I ran SevenNet-l3i5 calculations in SevenNet 0.13.0 for 12 crystals of space group I4/mmm and collected their maximum zone-centre phonon frequency without LO shift, density, minimum optical phonon frequency and mean nearest-neighbour distance in the table below.

```
crystal,"max. phonon at Γ, no LO shift (cm⁻¹)",density (g/cm³),min. optical phonon at Γ (cm⁻¹),mean nearest-neighbour distance (Å)
Na2BeO2,1479.1,2.20,125.1,1.813
Zr2TiN2O,565.2,6.61,109.0,2.225
ThPd2Si2,399.8,9.21,92.4,2.593
Sn4PbSe5,132.7,6.32,-48.2,3.024
PtRhIr2,155.0,19.18,96.3,2.750
Hf2Cd,135.5,11.85,71.5,3.060
TiTa2Cr2C5,715.2,9.39,37.0,2.092
Ge2BC2,1829.8,5.34,-387.9,1.678
TaAl2Ni,360.4,8.07,-87.5,2.718
TaGa2Ni,198.1,10.32,-153.5,2.721
Ca2In2O5,858.4,4.58,-279.8,2.236
TaIn2Ni,172.1,10.72,-78.7,2.869
```

On the whole, the density is lower where the maximum zone-centre phonon frequency without LO shift is higher. One pair that does not fit is TiTa2Cr2C5 (maximum zone-centre phonon frequency without LO shift 715.2 cm⁻¹, density 9.39 g/cm³) and Sn4PbSe5 (maximum zone-centre phonon frequency without LO shift 132.7 cm⁻¹, density 6.32 g/cm³). The maximum zone-centre phonon frequency without LO shift of TiTa2Cr2C5 is higher, and still its density is higher.

Taking only the 3 crystals that contain oxygen, I get a mean density of 4.46 g/cm³, against 10.04 g/cm³ for all other entries. Replacing one element by the next in its group gives TaAl2Ni 8.07 g/cm³, TaGa2Ni 10.32 g/cm³, TaIn2Ni 10.72 g/cm³, so the density rises at each step. Where the table shows a phonon frequency below zero, the frequency is in fact imaginary, so the structure would not stay in this form.